# Properties of crystals that contain oxygen: maximum atomic spin moment and volume per atom

For 15 crystals that contain oxygen, the maximum atomic spin moment and volume per atom were calculated with r2SCAN, using VASP, and are collected in the table.

```json
[
  {"crystal": "MnO2", "structure": "Pnnm", "max. spin moment of an atom (μB)": 2.71, "volume per atom (Å³)": 9.22},
  {"crystal": "Cr2O3", "structure": "R-3c", "max. spin moment of an atom (μB)": 2.79, "volume per atom (Å³)": 9.68},
  {"crystal": "TiV2RuO6", "structure": "R3", "max. spin moment of an atom (μB)": 1.88, "volume per atom (Å³)": 10.25},
  {"crystal": "Ga2CoO4", "structure": "spinel", "max. spin moment of an atom (μB)": 2.65, "volume per atom (Å³)": 10.41},
  {"crystal": "MgCuMo2O8", "structure": "P2", "max. spin moment of an atom (μB)": 0.69, "volume per atom (Å³)": 10.82},
  {"crystal": "NbV2SnO8", "structure": "Immm", "max. spin moment of an atom (μB)": 1.45, "volume per atom (Å³)": 10.99},
  {"crystal": "Fe2PO5", "structure": "I4_1/amd", "max. spin moment of an atom (μB)": 3.90, "volume per atom (Å³)": 11.13},
  {"crystal": "MoPO5", "structure": "P4/n", "max. spin moment of an atom (μB)": 0.87, "volume per atom (Å³)": 11.65},
  {"crystal": "Sr3HfMn2O9", "structure": "P4/mmm", "max. spin moment of an atom (μB)": 2.78, "volume per atom (Å³)": 12.06},
  {"crystal": "Ca2CoO3", "structure": "Immm", "max. spin moment of an atom (μB)": 1.00, "volume per atom (Å³)": 12.31},
  {"crystal": "Sc2TiSbO6", "structure": "R3", "max. spin moment of an atom (μB)": 0.32, "volume per atom (Å³)": 12.38},
  {"crystal": "SrNiWPbO6", "structure": "F-43m", "max. spin moment of an atom (μB)": 1.69, "volume per atom (Å³)": 12.43},
  {"crystal": "Sr2NbFeO6", "structure": "P4/mmm", "max. spin moment of an atom (μB)": 4.02, "volume per atom (Å³)": 12.66},
  {"crystal": "Ba2CoMoO6", "structure": "Fm-3m", "max. spin moment of an atom (μB)": 2.71, "volume per atom (Å³)": 13.08},
  {"crystal": "ZrRuPb2O6", "structure": "Fm-3m", "max. spin moment of an atom (μB)": 1.44, "volume per atom (Å³)": 13.29}
]
```

Of the listed crystals, Sr2NbFeO6 has the largest maximum atomic spin moment, at 4.02 μB, and Sc2TiSbO6 the smallest, at 0.32 μB. Across the table, the maximum atomic spin moment shows no clear dependence on the volume per atom. Values of maximum atomic spin moment of 1.45 μB for NbV2SnO8 and 3.90 μB for Fe2PO5 are found, despite nearly equal values of volume per atom of 10.99 Å³ and 11.13 Å³. Some of these crystals exist only on paper, and whether all of them can be made is not shown by calculations of this kind.